## Substitution energy and change in volume per atom of point defects in crystals that contain tantalum

So what we're looking at is substitution energy and change in volume per atom for 21 point defects in crystals that contain tantalum, all calculated with PET-OMat-S in UPET.

\begin{tabular}{lrrrr}
\hline
crystal & crystal structure & defect & substitution energy (eV) & change in volume (\%) \\
\hline
TaW3Si8 & I4/mmm & Bi-doped, cell of 24 atoms & 3.87 & 4.139 \\
Ta2NbN3 & P-6 & Pb-doped, cell of 36 atoms & 6.62 & 2.896 \\
TaSi2 & P6\_422 & Zr-doped, cell of 27 atoms & -0.04 & 1.373 \\
Ta3B4 & Immm & Zr-doped, cell of 35 atoms & -0.85 & 0.802 \\
TaNbCN & R3m & Zr-doped, cell of 28 atoms & -1.38 & 0.670 \\
TaCu3S4 & P-43m & As-doped, cell of 32 atoms & 1.79 & 0.573 \\
TaNb5As3P3 & C2 & Se-doped, cell of 36 atoms & 0.57 & 0.496 \\
TaRe & Cmmm & Ag-doped, cell of 32 atoms & 1.74 & 0.445 \\
TaNi5 & F-43m & Cu-doped, cell of 24 atoms & 0.06 & 0.386 \\
TaSiC2 & P3m1 & Nb-doped, +1.5\% biaxial strain in the (0001) plane, cell of 32 atoms & 0.26 & 0.083 \\
TaPd3 & I4/mmm & Nb-doped, cell of 36 atoms & 0.24 & 0.055 \\
LiTaO3 & R3c & Ti-doped, cell of 40 atoms & 1.59 & -0.050 \\
TaIrSi & Pnma & Ru-doped, cell of 24 atoms & 0.40 & -0.085 \\
TaNbP2 & Imm2 & S-doped, +0.5\% biaxial strain in the (010) plane, cell of 36 atoms & -0.14 & -0.159 \\
TiTa2WSi4 & Pmm2 & Mo-doped, cell of 32 atoms & 0.04 & -0.310 \\
TaCd3 & P4/mmm & W-doped, +0.5\% biaxial strain in the (001) plane, cell of 32 atoms & 1.07 & -0.412 \\
ScTaGe2Te2 & P4mm & Si-doped, cell of 24 atoms & 0.02 & -0.551 \\
HfTaNbC3 & P3m1 & Ti-doped, cell of 24 atoms & -0.76 & -0.793 \\
TaW2Si6 & C2/m & V-doped, cell of 45 atoms & -0.04 & -0.794 \\
TaNbC2 & P4/mmm & Cr-doped, cell of 32 atoms & 1.65 & -1.041 \\
ZrTaC2 & P-3m1 & V-doped, cell of 36 atoms & 1.52 & -1.757 \\
\hline
\end{tabular}

Substitution energy and change in volume per atom don't seem to be connected in any clear way for these crystals.